Table of effective hole mass and band gap for crystals that contain silicon

The table lists the effective hole mass and band gap of 7 crystals that contain silicon, calculated with r2SCAN+rVV10 in VASP 6.6.1. The structures used here are those relaxed with r2SCAN+D3(BJ).

| crystal | structure | hole mass (mₑ) | band gap (eV) |
|---|---|---|---|
| SiBr4 | P2_1/c | 2.499 | 4.6 |
| Si3GeO8 | I-42m | 2.493 | 4.5 |
| SiS2 | Ibam | 1.541 | 3.1 |
| SiGeS4 | Pccm | 1.751 | 2.5 |
| SiGeS4 | Pbcm | 1.634 | 2.5 |
| SiSe2 | Ibam | 1.285 | 2.0 |
| Si3GeS8 | I-42m | 0.909 | 1.6 |

Effective hole mass and band gap tend to rise together: a larger effective hole mass mostly means a larger band gap. SiGeS4 (Pccm) and SiS2 run against the tendency. SiGeS4 (Pccm) has the larger effective hole mass, 1.751 mₑ against 1.541 mₑ, yet the smaller band gap, 2.5 eV against 3.1 eV. Of these crystals, SiBr4 has the largest band gap, at 4.6 eV, and Si3GeS8 the smallest band gap, at 1.6 eV. The 4 crystals that contain sulfur have a mean band gap of 2.4 eV, the others one of 3.7 eV.